For 14 crystals that contain titanium we have calculated the formation energy, mean nearest-neighbour distance and density of states near the Fermi level with r2SCAN, using the unnamed code, and the results are collected in the following table. The mean atomic mass needs no calculation of this kind, since the formula determines it. Whether all of these crystals can be made is not something a calculation of this kind can show, and some are known only on paper.

```
crystal             formation energy (eV/atom)  mean atomic mass (u)  mean nearest-neighbour distance (Å)  DOS within 0.2 eV of the Fermi level (states/eV per atom)
NaTiO2 (R3m)                            -2.643                    26                               2.1278                                                       0.49
Ti2SiC (Pmmn)                           -0.651                    34                               2.1863                                                       0.34
Ti4NbN5 (R-3m)                          -1.786                    35                               2.1225                                                       0.43
TiNbAl4 (Amm2)                          -0.446                    41                               2.7135                                                       0.38
TiMoCN (P4mm)                           -0.807                    42                               2.1213                                                       0.54
Ti6AlInC2 (P4/mmm)                      -0.693                    45                               2.2655                                                       0.59
HfTi3CN3 (P4mm)                         -1.723                    47                               2.1046                                                       0.35
TiNb3N4 (Pmm2)                          -1.438                    48                               2.1802                                                       0.38
Ti2RuSi2 (P4/mbm)                       -0.835                    51                               2.4533                                                       0.55
YbTiWO6 (P4mm)                          -2.952                    56                               1.9467                                                       0.72
Ti2NbWSi4 (Pmm2)                        -0.305                    61                               2.6127                                                       0.49
Ti3Cu2Mo (P4/mmm)                       -0.093                    61                               2.6574                                                       1.14
Ti6Ta (I4/mmm)                           0.120                    67                               2.8180                                                       1.94
TiTa2NbGe4 (I-4m2)                      -0.152                    99                               2.5967                                                       0.60
```

A higher mean atomic mass mostly goes together with a higher density of states near the Fermi level in this table, although some crystals depart from this. Exceptions exist, and HfTi3CN3 and NaTiO2 provide one. Although HfTi3CN3 has the higher mean atomic mass of the two, 47 u against 26 u, its density of states near the Fermi level of 0.35 states/eV per atom is lower than that of NaTiO2, 0.49 states/eV per atom. Ti2NbWSi4 and Ti6AlInC2 also do not follow the tendency. With 61 u, the mean atomic mass of Ti2NbWSi4 is higher than the 45 u of Ti6AlInC2, while the density of states near the Fermi level of Ti2NbWSi4, 0.49 states/eV per atom, is lower than that of Ti6AlInC2, 0.59 states/eV per atom. Of all the crystals in the table, Ti6Ta has the highest density of states near the Fermi level, 1.94 states/eV per atom, and Ti2SiC the lowest, 0.34 states/eV per atom.